## Calculated formation energy, lattice parameter c and volume per atom of crystals of space group P-62m that contain germanium

The formation energy, lattice parameter c and volume per atom shown below were computed for 7 crystals of space group P-62m that contain germanium using PET-OMAD-S in UPET. Note that the mean atomic mass is determined by the composition, not by the calculations.

| crystal | formation energy (eV/atom) | c (Å) | mean atomic mass (u) | volume per atom (Å³) |
|---|---|---|---|---|
| Pt2Ge | -0.38 | 3.465 | 154.26 | 15.2 |
| TaPdGe | -0.43 | 3.724 | 120.00 | 15.5 |
| Hf3Cu4Ge2 | -0.48 | 3.971 | 103.88 | 15.2 |
| CaCdGe | -0.54 | 4.436 | 75.04 | 22.3 |
| Pd2Ge | -0.59 | 3.395 | 95.16 | 14.7 |
| TiPdGe | -0.76 | 3.696 | 75.64 | 15.2 |
| ScRuGe | -0.83 | 3.436 | 72.89 | 15.7 |

On the whole, the formation energy is higher where the mean atomic mass is higher, although the trend is not strict. Among the departures from this tendency is Pd2Ge. Its mean atomic mass of 95.16 u exceeds the 75.04 u of CaCdGe, whereas its formation energy (-0.59 eV/atom) is lower than the -0.54 eV/atom found for CaCdGe. Of all entries, Pt2Ge shows the highest formation energy and ScRuGe the lowest. Consider CaCdGe and TiPdGe: their mean atomic masses nearly coincide (75.04 u and 75.64 u), whereas the formation energy is -0.54 eV/atom for the former and -0.76 eV/atom for the latter.